**Crystals that contain vanadium: density of states near the Fermi level and net spin moment per atom**

The following table holds calculated values. It gives the density of states near the Fermi level and net spin moment per atom for 13 crystals that contain vanadium. The calculations used LDA in SIESTA. The crystal structures had been relaxed beforehand with a different method, rev-vdW-DF2.

| crystal | structure | DOS within 0.2 eV of the Fermi level (states/eV per atom) | net moment per atom (μB) |
|---|---|---|---|
| VMoS4 | P-6m2 | 0.45 | 0.075 |
| VSn2SeS5 | P3m1 | 0.26 | 0.114 |
| ZrVSe3S | P3m1 | 0.46 | 0.178 |
| VSnSe3S | P3m1 | 0.57 | 0.180 |
| VSe2 | R3m | 0.75 | 0.115 |
| VMoTe4 | P-6m2 | 0.40 | 0.112 |
| VWSe3S | P3m1 | 0.58 | 0.000 |
| V2Te2SeS | P3m1 | 0.76 | 0.274 |
| VWSeS3 | P3m1 | 0.43 | 0.099 |
| V2Te3Se | P3m1 | 0.52 | 0.280 |
| VS2 | P6_3/mmc | 1.02 | 0.000 |
| VPtSe3S | P3m1 | 0.48 | 0.202 |
| VPtSe4 | P-3m1 | 0.46 | 0.203 |

Compare VSn2SeS5 with VSe2. Their net spin moment per atom is close, at 0.114 μB and 0.115 μB. Their density of states near the Fermi level is clearly different, at 0.26 states/eV per atom and 0.75 states/eV per atom. In this table, the net spin moment per atom and the density of states near the Fermi level show no clear relation.